The data cover 8 crystals of space group R-3m. Their mean nearest-neighbour distances were computed in VASP at the PBEsol level. The mean atomic mass follows directly from the formula of each crystal.

\begin{tabular}{lrr}
\hline
crystal & mean atomic mass (u) & mean nearest-neighbour distance (Å) \\
\hline
Pb4TeSe3 & 149.16 & 3.0752 \\
Mg3ZnTe4 & 81.09 & 2.9100 \\
K3Cu3P2 & 46.23 & 2.6525 \\
Ni6HgSn & 83.93 & 2.5131 \\
Hf8BN3O4 & 96.55 & 2.2399 \\
Sc2Al2GaN5 & 28.36 & 2.1155 \\
Li2VMn3O8 & 25.54 & 1.9267 \\
Si5SnN8 & 26.51 & 1.8409 \\
\hline
\end{tabular}

Pb4TeSe3 has the largest mean nearest-neighbour distance, with 3.0752 Å. Si5SnN8 has the smallest, with 1.8409 Å. The mean nearest-neighbour distance and the mean atomic mass tend to rise together. Where the mean nearest-neighbour distance is larger, the mean atomic mass is mostly higher too. Against the trend, the mean atomic mass of Mg3ZnTe4 is lower than that of Hf8BN3O4, at 81.09 u against 96.55 u. This holds although the mean nearest-neighbour distance of Mg3ZnTe4 is larger, at 2.9100 Å against 2.2399 Å.